Films with (11-20) faces: ionisation energy, minimum direct gap and electron affinity

The table below lists the ionisation energy, minimum direct gap and electron affinity of 9 films with (11-20) faces, all calculated with HISS in the unnamed plane-wave code. The crystal structures had been relaxed beforehand with r2SCAN.

```
crystal            crystal structure    film  ionisation energy (eV)  minimum direct gap (eV)  electron affinity (eV)
GaInF6(11-20)                    R-3   5.2 Å                    12.3                     7.29                   5.059
Ga4BSb2As3(11-20)                R3m   6.0 Å                     5.4                     0.78                   4.713
PbTe(11-20)                NiAs type  11.2 Å                     4.7                     0.36                   4.338
Al3InBAs5(11-20)                 R3m   7.9 Å                     5.8                     2.02                   3.938
CuSiAsS(11-20)                   R3m   3.8 Å                     6.1                     2.29                   3.823
MgZn2N2(11-20)                 P-3m1   8.3 Å                     5.4                     1.69                   3.694
ZnMoN2(11-20)               P6_3/mmc   5.8 Å                     4.4                     1.09                   3.349
Al3GaP2N2(11-20)                P3m1   7.0 Å                     6.1                     2.79                   3.275
Ca2SF2(11-20)                  P-3m1   9.7 Å                     5.5                     4.31                   1.199
```

There is a general tendency in the table for a larger minimum direct gap to go with a higher ionisation energy, although it does not hold for every pair. Compare Ca2SF2(11-20) and CuSiAsS(11-20). Although Ca2SF2(11-20) has the larger minimum direct gap (4.31 eV, with 2.29 eV for CuSiAsS(11-20)), its ionisation energy is lower, at 5.5 eV against 6.1 eV.